For 11 point defects in crystals that contain oxygen, the substitution energy, maximum atomic spin moment and gap between filled and empty levels were calculated with PBEsol, using CP2K 2026.2, and the results are collected in the following table.

| crystal | crystal structure | defect | substitution energy (eV) | max. spin moment of an atom (μB) | gap between filled and empty levels (eV) |
|---|---|---|---|---|---|
| Zr2HfSnS2O6 | Fmm2 | Cu-doped, cell of 24 atoms | 8.76 | 0.6 | 0.85 |
| HfTiO4 | Pmn2_1 | Sb-doped, cell of 24 atoms | 7.16 | 0.5 | 0.57 |
| TiSiO4 | F-43m | Bi-doped, cell of 24 atoms | 7.29 | 0.3 | 0.46 |
| GeC3O8 | C2 | Sb-doped, cell of 24 atoms | 0.31 | 0.4 | 0.36 |
| Ga2TeSO | Imm2 | As-doped, cell of 30 atoms | 1.49 | 0.8 | 0.29 |
| LaAlO3 | I4/mcm | Hg-doped, cell of 40 atoms | 10.59 | 0.2 | 0.15 |
| ZnCdSn2O6 | R3 | Cr-doped, cell of 40 atoms | −0.72 | 2.1 | 0.14 |
| Na14Mn2O9 | P-3 | As-doped, cell of 25 atoms | 4.12 | 4.2 | 0.00 |
| HfGeO4 | I4_1/a | Ga-doped, cell of 24 atoms | 1.37 | 0.1 | 0.00 |
| PbTiO3 | Pmm2 | N-doped, +0.75% biaxial strain in the (100) plane, cell of 30 atoms | 4.82 | 0.6 | 0.00 |
| AlGaIn2O6 | R3 | Cd-doped, cell of 40 atoms | 4.11 | 0.1 | 0.00 |

Although the substitution energy of As-doped Na14Mn2O9 (4.12 eV) is close to that of Cd-doped AlGaIn2O6 (4.11 eV), their maximum atomic spin moment differs markedly: 4.2 μB against 0.1 μB. Comparing the substitution energy with the maximum atomic spin moment across the table reveals no consistent pattern.